# Data set: density of states near the Fermi level and maximum atomic spin moment of films that contain platinum

Included here are 9 films that contain platinum, each with its density of states near the Fermi level and maximum atomic spin moment. The calculations were carried out in FLEUR at the LDA level. Before these calculations, all geometries had been optimised using PBE.

```
crystal,crystal structure,film,DOS within 0.2 eV of the Fermi level (states/eV per atom),max. spin moment of an atom (μB)
Ni2Pt3(001),–,"10 Å, Ni at the surface",1.88,0.84
Co2Pt5Mo3(100),–,"11 Å, Co at the surface",1.13,1.71
NiPt(100),–,"9 Å, Pt at the surface",1.83,0.81
Fe3Pt(111),Cu3Au type,8.6 Å,1.32,2.77
Ni3CuPt2(110),–,"12 Å, Cu at the surface",1.66,0.70
Ni2PdPt(100),–,"9 Å, Pd at the surface",1.76,0.84
TiCo2Pt(110),–,"8 Å, Pt at the surface",1.43,1.40
Ni2PtRu(100),–,"9 Å, Ru at the surface",1.96,0.64
Ni2CuPt(100),–,"9 Å, Cu at the surface",1.52,0.65
```

There is a broad tendency for a larger maximum atomic spin moment to go with a lower density of states near the Fermi level. One counter-example is Ni2Pt3(001), whose maximum atomic spin moment of 0.84 μB is larger than the 0.65 μB of Ni2CuPt(100). Even so, its density of states near the Fermi level is higher, at 1.88 states/eV per atom compared with 1.52 states/eV per atom. The largest maximum atomic spin moment in the table belongs to Fe3Pt(111) (2.77 μB), and the smallest to Ni2PtRu(100) (0.64 μB).